For 9 crystals that contain carbon, the density and density of states at the Fermi level were calculated in the unnamed plane-wave code at the PBE level and are listed in the table.

| crystal | structure | density (g/cm³) | DOS at the Fermi level (states/eV per atom) |
|---|---|---|---|
| Si7C | Pm | 2.469 | 0.072 |
| GeSn2C | R3m | 5.849 | 0.172 |
| TaV2MoCN3 | P3m1 | 9.219 | 0.281 |
| NbSiC2 | P6_3mc | 4.837 | 0.448 |
| NbV2C3 | P-3m1 | 6.538 | 0.507 |
| ZrSiSnC | P3m1 | 5.365 | 0.575 |
| TaV2RuCN3 | P3m1 | 9.388 | 0.602 |
| Mn6AlAuC2 | P4/mmm | 8.257 | 0.655 |
| Pd4C | Pm-3m | 10.363 | 0.823 |

Of all entries, Pd4C reaches the highest density with 10.363 g/cm³, while Si7C stays at 2.469 g/cm³, the lowest value listed. The density of states at the Fermi level and the density tend to rise together: where the density of states at the Fermi level is higher, the density is usually higher. The tendency does not hold for ZrSiSnC and TaV2MoCN3. With a density of states at the Fermi level of 0.575 states/eV per atom against 0.281 states/eV per atom, ZrSiSnC still has a density of 5.365 g/cm³, which is lower than the 9.219 g/cm³ of TaV2MoCN3. Averaged over the 3 crystals that contain silicon, the density is 4.224 g/cm³. For the rest it is 8.269 g/cm³.